### Films with (110) faces and their calculated net spin moment per atom, density of states near the Fermi level and work function

For 11 films with (110) faces, the net spin moment per atom, density of states near the Fermi level and work function were calculated with LDA, using SIESTA 5.4.2, and the results are collected in the table. Before these calculations, the crystal structures had been relaxed with PBEsol.

| crystal | crystal structure | film | net moment per atom (μB) | DOS within 0.2 eV of the Fermi level (states/eV per atom) | work function (eV) |
|---|---|---|---|---|---|
| Al13Co6Ni3Ag2Ir6(110) | – | 8 Å, Ag at the surface | 0.083 | 0.620 | 4.5 |
| Ni3Pd(110) | Pmmm | 8.3 Å | 0.576 | 1.824 | 5.4 |
| Zr2Fe3Rh5(110) | – | 10 Å, Zr at the surface | 1.141 | 1.059 | 3.8 |
| FeNi2Pt(110) | Pmmm | 4.2 Å | 1.173 | 1.091 | 5.4 |
| Al2Fe3Rh5(110) | – | 10 Å, Al at the surface | 1.266 | 0.834 | 4.9 |
| FeCoNi2(110) | Pmmm | 4.0 Å | 1.397 | 1.072 | 5.1 |
| AlFe3(110) | Fm-3m | 4.0 Å | 1.596 | 0.890 | 4.7 |
| FeCo2Ni(110) | P4/mmm | 5.2 Å | 1.707 | 1.438 | 4.8 |
| Fe3Sn(110) | Fm-3m | 8.4 Å | 1.741 | 0.965 | 4.6 |
| FeRh(110) | – | 10 Å, Fe at the surface | 2.083 | 0.968 | 5.0 |
| MnFe3NiPt(110) | P4mm | 3.6 Å | 2.254 | 1.216 | 4.6 |

The net spin moment per atom and the density of states near the Fermi level show no clear relation in this table.